Calculations were carried out with VASP 6.6.1 at the PBE level for 9 films that contain nitrogen. The surface energy and ionisation energy obtained are listed below.

```
crystal	crystal structure	film	surface energy (J/m²)	ionisation energy (eV)
Si3N4(0001)	P6_3/m	5.9 Å	2.583	6.1
Al5InN6(10-10)	P31m	14.4 Å	2.071	6.0
AlCuNCl(11-20)	P3m1	6.5 Å	0.761	5.2
MgGeN2(11-20)	P3m1	4.9 Å	1.232	5.2
MgSnN2(11-20)	P3m1	8.6 Å	1.271	5.0
CaHfPN(11-20)	R3m	3.5 Å	0.713	4.6
YSc2AlN4(11-20)	R3m	4.8 Å	2.182	3.5
Sc5InN6(100)	C2/m	9.6 Å	2.507	3.5
Sc2Al2InN5(110)	C2/m	8.8 Å	1.861	3.5
```

The ionisation energy and the surface energy appear to be unrelated within this set.